A table of shear modulus and formation energy for crystals of space group Pmmm

We calculated the shear modulus and formation energy for 13 crystals of space group Pmmm and collected the results in the table below. The method was PET-OMAD-S, and the program was UPET. We did not calculate the mean atomic mass. It came straight from the formula of each crystal.

| crystal | mean atomic mass (u) | shear modulus (GPa) | formation energy (eV/atom) |
|---|---|---|---|
| In3Ag12Au | 115 | 29.11 | −0.05 |
| Al5Cu | 33 | 30.41 | −0.02 |
| Ti3NbSi2Ge2 | 55 | 43.57 | −0.51 |
| TiTaMo2 | 105 | 45.16 | −0.08 |
| Al5Ru | 39 | 52.70 | −0.23 |
| ZrTaSi2 | 82 | 54.05 | −0.43 |
| HfNb3Si4 | 71 | 55.18 | −0.44 |
| Pt10Si2SnPb | 167 | 58.94 | −0.47 |
| TiTaRe2 | 150 | 88.28 | −0.25 |
| Sc4AlInN6 | 34 | 132.50 | −1.51 |
| YVB4 | 31 | 146.24 | −0.63 |
| HfNb7N8 | 59 | 155.89 | −1.28 |
| Hf3TiC4 | 79 | 162.29 | −0.95 |

Next we compared the formation energy with the shear modulus. Crystals with a higher formation energy mostly had a lower shear modulus, though not in every case. Not all crystals followed this. Compared with Ti3NbSi2Ge2, TiTaRe2 had a higher formation energy, −0.25 eV/atom against −0.51 eV/atom, and still a higher shear modulus, 88.28 GPa against 43.57 GPa. The shear modulus was highest for Hf3TiC4 at 162.29 GPa and lowest for In3Ag12Au at 29.11 GPa.